### Results for crystals that contain terbium: density of states near the Fermi level, mean nearest-neighbour distance, degree of spin polarisation near the Fermi level and density

We calculated density of states near the Fermi level, mean nearest-neighbour distance, degree of spin polarisation near the Fermi level and density for 14 crystals that contain terbium. The method was PBEsol and the program was VASP. The results are collected in the table below.

| crystal | structure | DOS within 0.2 eV of the Fermi level (states/eV per atom) | mean nearest-neighbour distance (Å) | degree of spin polarisation (%) | density (g/cm³) |
|---|---|---|---|---|---|
| TbInAu2 | Heusler | 2.104 | 2.99 | 79 | 13.51 |
| TbBi | rock salt | 3.817 | 3.14 | 95 | 9.85 |
| TbLuCr4 | F-43m | 2.194 | 2.67 | 48 | 9.79 |
| TbCo2Ni3 | Cmmm | 1.770 | 2.44 | 71 | 9.68 |
| TbGaAg2 | Heusler | 1.983 | 2.92 | 82 | 9.64 |
| TbCoAgB2 | I-4m2 | 1.498 | 2.16 | 50 | 9.44 |
| TbZn2In | Heusler | 1.981 | 2.93 | 82 | 8.71 |
| TbZn2Ga | Heusler | 1.883 | 2.84 | 80 | 8.48 |
| TbZn2Ge | Heusler | 1.905 | 2.87 | 76 | 8.28 |
| TbAs | rock salt | 3.026 | 2.88 | 96 | 8.13 |
| TbInAs | P-6m2 | 3.046 | 2.90 | 83 | 8.07 |
| TbSnAs | P-6m2 | 3.005 | 2.93 | 87 | 7.99 |
| TbH2 | fluorite | 3.266 | 2.24 | 93 | 7.69 |
| TbZn2Al | Heusler | 1.875 | 2.84 | 83 | 7.45 |

Of all the crystals here, TbAs has the highest degree of spin polarisation near the Fermi level, with 96 %. The lowest degree of spin polarisation near the Fermi level is found for TbLuCr4, with 48 %. Compare the columns for degree of spin polarisation near the Fermi level and density of states near the Fermi level. Where the degree of spin polarisation near the Fermi level is higher, the density of states near the Fermi level is mostly higher too. The tendency does not hold everywhere. Take TbZn2Al and TbLuCr4. The degree of spin polarisation near the Fermi level of TbZn2Al is 83 % and that of TbLuCr4 is 48 %, so TbZn2Al has the higher degree of spin polarisation near the Fermi level. Even so, the density of states near the Fermi level of TbZn2Al is lower than that of TbLuCr4, 1.875 states/eV per atom compared with 2.194 states/eV per atom. TbGaAg2 has a degree of spin polarisation near the Fermi level of 82 % and TbInAs one of 83 %, so the two are nearly equal in this respect. Their density of states near the Fermi level tells a different story: 1.983 states/eV per atom for TbGaAg2, 3.046 states/eV per atom for TbInAs.